This table collects calculated volume per atom and minimum optical phonon frequency for 7 crystals of space group I-4m2. All values come from PET-OMAD-S calculations carried out in UPET.

```
crystal     volume per atom (Å³)  min. optical phonon at Γ (cm⁻¹)
GaIn2SbAs2                  28.3                               40
TiTa2NbC4                   10.7                              131
Ga2GeTe4                    26.6                              -67
Ga2BP3                      16.9                               95
Cd4HgS5                     24.8                               29
Cd2HgTe3                    34.4                               21
B7PN6                        6.5                              244
```

The minimum optical phonon frequency and the volume per atom broadly move in opposite directions: where the former is higher, the latter is usually smaller. The tendency does not hold for GaIn2SbAs2 and Ga2GeTe4. With a minimum optical phonon frequency of 40 cm⁻¹, GaIn2SbAs2 exceeds Ga2GeTe4 (-67 cm⁻¹), while its volume per atom of 28.3 Å³ is larger than the 26.6 Å³ of Ga2GeTe4. Of the crystals listed, Cd2HgTe3 has the largest volume per atom, at 34.4 Å³, and B7PN6 the smallest, at 6.5 Å³.

The phonon frequencies are tabulated with imaginary values shown as negative. A structure with a negative entry is not stable in this form.